For 18 elemental crystals, the table gives the density and mean nearest-neighbour distance as calculated with PBE+D3(BJ) in CP2K 2026.2.

```
crystal	density (g/cm³)	mean nearest-neighbour distance (Å)
Ca (bcc)	1.594	3.7852
Ge (I4_1/amd)	6.371	2.6720
Mg (bcc)	1.801	3.0764
Li (fcc)	0.610	2.9901
Sb (bcc)	7.611	3.2557
Cs (bcc)	1.898	5.3253
Sn (diamond)	5.479	2.8590
Na (bcc)	1.097	3.5625
In (I4/mmm)	7.232	3.3144
Sb (hcp)	7.668	3.2794
Mg (hcp)	1.817	3.1399
Li (hcp)	0.609	2.9881
Cd (hcp)	8.671	2.9626
Se (C2/m)	5.919	2.7004
Tl (bcc)	11.371	3.3845
Te (Cmmm)	6.673	3.1617
Ba (bcc)	3.690	4.3137
Sn (I4_1/amd)	7.058	3.0555
```

We see no clear link between the mean nearest-neighbour distance and the density here. The density ranges from 0.609 g/cm³ for Li (hcp) to 11.371 g/cm³ for Tl. Mg (bcc) and Sn (I4_1/amd) have nearly the same mean nearest-neighbour distance, 3.0764 Å and 3.0555 Å, yet their density differs clearly: 1.801 g/cm³ against 7.058 g/cm³.